For 14 crystals that contain oxygen, the table shows minimum direct gaps. These are results of PBEsol calculations run in SIESTA. Mean atomic mass is taken from the formula rather than calculated.

```
crystal       structure  minimum direct gap (eV)  mean atomic mass (u)
LaNbO4             C2/c                    3.698                 49.30
NaMgVO4            Cmcm                    3.668                 23.18
Ba2LaNbO6          C2/m                    3.187                 60.25
La2AlBO6         P4/mmm                    2.942                 41.16
MgZnO2             Pmmn                    2.890                 30.42
MgAl4PbO8         F-43m                    2.780                 33.39
Zr3Ti2Pb5O15         Cm                    2.663                 65.82
LuVO4            I4_1/a                    2.481                 48.32
K2TaVO6            Amm2                    2.314                 40.61
Li2La2Ti3O10     I4/mmm                    2.213                 35.02
BaO           rock salt                    1.917                 76.66
Nb2SnO6           P-3m1                    1.238                 44.50
CrW2MoO12          Imm2                    0.408                 44.23
SnO2           P4_2/mnm                    0.302                 50.24
```

The mean atomic mass and the minimum direct gap show no obvious connection here. LaNbO4 has the largest minimum direct gap in the table, at 3.698 eV, and SnO2 the smallest, at 0.302 eV.